This entry holds the elastic constant C12, transverse speed of sound, shear modulus and longitudinal speed of sound of 14 crystals of four elements, as calculated with PET-OMat-S in UPET.

| crystal | structure | C12 (GPa) | transverse speed of sound (km/s) | shear modulus (GPa) | longitudinal speed of sound (km/s) |
|---|---|---|---|---|---|
| GaAgHg2Te4 | I-42m | 29.91 | 1.495 | 14.7 | 2.89 |
| Mg3Zn2CdSe6 | P3m1 | 37.04 | 2.090 | 18.1 | 4.15 |
| MgAg2SiSe4 | I-42m | 42.12 | 1.775 | 14.8 | 3.79 |
| AlTlAg2S4 | I-4 | 48.00 | 1.802 | 16.2 | 3.88 |
| Y4MgScOs2 | R-3m | 66.46 | 1.496 | 16.6 | 3.67 |
| GaIn2As2P5 | R3m | 66.56 | 2.213 | 20.5 | 4.40 |
| CaFe2PbO6 | P4/mmm | 86.06 | 3.434 | 76.2 | 6.02 |
| NbCo6Si2Ge4 | P-6m2 | 95.94 | 3.635 | 105.8 | 6.34 |
| Al3CoNiPt | P4mm | 121.69 | 2.746 | 64.2 | 5.49 |
| LaAl2FeO6 | Fm-3m | 123.70 | 3.953 | 84.8 | 7.26 |
| BaZrGa2O6 | P4/mmm | 139.02 | 3.675 | 88.5 | 6.57 |
| Ta2Nb2CN3 | P4/mmm | 142.38 | 2.942 | 98.1 | 6.15 |
| ZrHf2W3N6 | P-6 | 217.42 | 3.390 | 145.7 | 6.10 |
| TaVCN | P4/mmm | 225.38 | 4.013 | 169.6 | 6.95 |

The highest longitudinal speed of sound in the table belongs to LaAl2FeO6 (7.26 km/s), the lowest to GaAgHg2Te4 (2.89 km/s). Crystals with a higher transverse speed of sound tend to have a higher longitudinal speed of sound as well, though not in every case. Compare CaFe2PbO6 and Ta2Nb2CN3: transverse speed of sound 3.434 km/s and 2.942 km/s, longitudinal speed of sound 6.02 km/s and 6.15 km/s. Here the crystal with the higher transverse speed of sound has the lower longitudinal speed of sound, against the trend. Among the 3 crystals that contain silver, the mean longitudinal speed of sound is 3.52 km/s, compared with 5.74 km/s for the remaining ones.